On the band gaps of crystals of space group Cm

Calculations with WC in Quantum ESPRESSO yield the band gaps for 9 crystals of space group Cm. These values make up the table. The calculations start from structures relaxed with another method, PBEsol. The formula alone fixes the mean atomic mass listed in the table.

```json
[
  {"crystal": "Al4GaInN6", "mean atomic mass (u)": 31, "band gap (eV)": 2.25},
  {"crystal": "LaSc5GaN7", "mean atomic mass (u)": 38, "band gap (eV)": 0.44},
  {"crystal": "Al4Ga2As5P", "mean atomic mass (u)": 54, "band gap (eV)": 1.01},
  {"crystal": "GaIn3N4", "mean atomic mass (u)": 59, "band gap (eV)": 0.00},
  {"crystal": "NaLiAs2Se4", "mean atomic mass (u)": 62, "band gap (eV)": 0.53},
  {"crystal": "GaInAsP", "mean atomic mass (u)": 73, "band gap (eV)": 0.27},
  {"crystal": "Si7Sn9", "mean atomic mass (u)": 79, "band gap (eV)": 0.00},
  {"crystal": "GaInSbP", "mean atomic mass (u)": 84, "band gap (eV)": 0.00},
  {"crystal": "GaInBiP", "mean atomic mass (u)": 106, "band gap (eV)": 0.00}
]
```

The mean atomic mass and the band gap broadly run in opposite directions. One exception is GaInAsP. Its mean atomic mass of 73 u exceeds the 59 u of GaIn3N4, but its band gap (0.27 eV) is larger than that of GaIn3N4 (0.00 eV).